Each of the 11 crystals of space group R-3c below is given with its density, elastic constant C33 and elastic constant C13. These were calculated with SevenNet-l3i5 in SevenNet.

```
crystal    density (g/cm³)  C33 (GPa)  C13 (GPa)
Al2O3                 3.87        448      108.3
Ga2O3                 6.18        324      116.3
ScAlO3                4.11        298       95.9
Zr3C2                 6.29        292      140.9
LiTaO3                7.13        248      104.4
In2O3                 6.95        194      100.8
Sr3LiSbO6             5.06        173       40.8
Sr3LiNbO6             4.75        165       43.4
Ni2CuSn3              8.31        134       75.2
LiBiO3                6.97        134       64.1
CuBiO3                7.64         75       68.9
```

In general, the higher the elastic constant C33, the lower the density. Compare Zr3C2 and Sr3LiNbO6. The elastic constant C33 is higher for Zr3C2 (292 GPa) than for Sr3LiNbO6 (165 GPa). The density is higher for Zr3C2 (6.29 g/cm³) than for Sr3LiNbO6 (4.75 g/cm³). The density ranges from 3.87 g/cm³ for Al2O3 to 8.31 g/cm³ for Ni2CuSn3.